Listed below are 13 zinc-doped crystals with their distance to the site's neighbours and change in volume per atom. All values were computed with PET-OMat-S+D3(BJ) using UPET.

```
crystal     crystal structure                                                                defect  mean distance to neighbours (Å)  change in volume (%)
AlInSbAs                  R3m                                            Zn-doped, cell of 32 atoms                           2.5535                  -1.8
GaInSeS                   R3m                                            Zn-doped, cell of 28 atoms                           2.4504                  -1.8
Ga2In2SeS3               P3m1  Zn-doped, +1.5% biaxial strain in the (0001) plane, cell of 32 atoms                           2.4935                  -1.3
CdCl2                    R-3m                                            Zn-doped, cell of 36 atoms                           2.5017                  -1.2
Ga5InAs6                 P3m1                                            Zn-doped, cell of 48 atoms                           2.4430                  -0.3
Ga6As5P                  P3m1                                            Zn-doped, cell of 36 atoms                           2.4184                  -0.2
Mn4Al11                   P-1                                            Zn-doped, cell of 30 atoms                           2.6929                   0.2
MoS2                 P6_3/mmc                                            Zn-doped, cell of 54 atoms                           2.4664                   0.3
MgGa2GeN4                 I-4                                            Zn-doped, cell of 40 atoms                           2.0188                   0.5
AlPS4                   P-42c                                            Zn-doped, cell of 24 atoms                           2.3465                   0.7
AlGaO3                   C2/m                                            Zn-doped, cell of 30 atoms                           2.0949                   1.1
BSb               zinc blende                                            Zn-doped, cell of 54 atoms                           2.4416                   1.9
BeO                  P4_2/mnm                                            Zn-doped, cell of 32 atoms                           1.9065                   4.1
```

Crystals with a larger change in volume per atom tend to have a smaller distance to the site's neighbours. An exception is Zn-doped Mn4Al11: its change in volume per atom is larger than that of Zn-doped GaInSeS (0.2 % against -1.8 %), yet its distance to the site's neighbours is larger (2.6929 Å against 2.4504 Å). Zn-doped BSb and Zn-doped MgGa2GeN4 also depart from the tendency. Zn-doped BSb has the larger change in volume per atom (1.9 % against 0.5 %), but its distance to the site's neighbours, 2.4416 Å, is larger than that of Zn-doped MgGa2GeN4, 2.0188 Å. Zn-doped Mn4Al11 has the largest distance to the site's neighbours in the table, 2.6929 Å. The smallest is that of Zn-doped BeO, 1.9065 Å.